The table below lists change in volume per atom and distance to the site's neighbours for 12 point defects in crystals that contain carbon. All values were calculated with r2SCAN in VASP 6.6.1.

```
crystal	crystal structure	defect	change in volume (%)	mean distance to neighbours (Å)
Hf3CN2	C2/c	O-doped, cell of 36 atoms	0.106	2.35
NbMoSiC	P3m1	11.1% B	0.470	2.28
Ti8C5	R-3m	Se-doped, cell of 26 atoms	6.727	2.46
Si5Ge2C3	Cm	11.1% B	2.093	2.02
Si7GeC6	Cm	14.3% Al	2.077	2.04
Zr3Ta2C5	R-3m	5% N	-0.390	2.32
Ta3Nb2C5	I4/mmm	20% B	1.460	2.26
MgAl2C2	P-3m1	Ag-doped, cell of 45 atoms	0.970	2.69
SiC	P6_3mc	25% Ni	0.220	1.91
Nb3Al2Mo3C4	P-3m1	16.7% Ti	-0.268	2.19
HfTi2CN2	P3m1	25% V	-1.686	2.13
Si3Ge3C2	P3m1	Al-doped, cell of 32 atoms	-0.069	2.33
```

Across these crystals, the distance to the site's neighbours gives little guide to the change in volume per atom. Se-doped Ti8C5 shows the largest change in volume per atom in the table, at 6.727 %, while HfTi2CN2 with 25% V shows the smallest, at -1.686 %.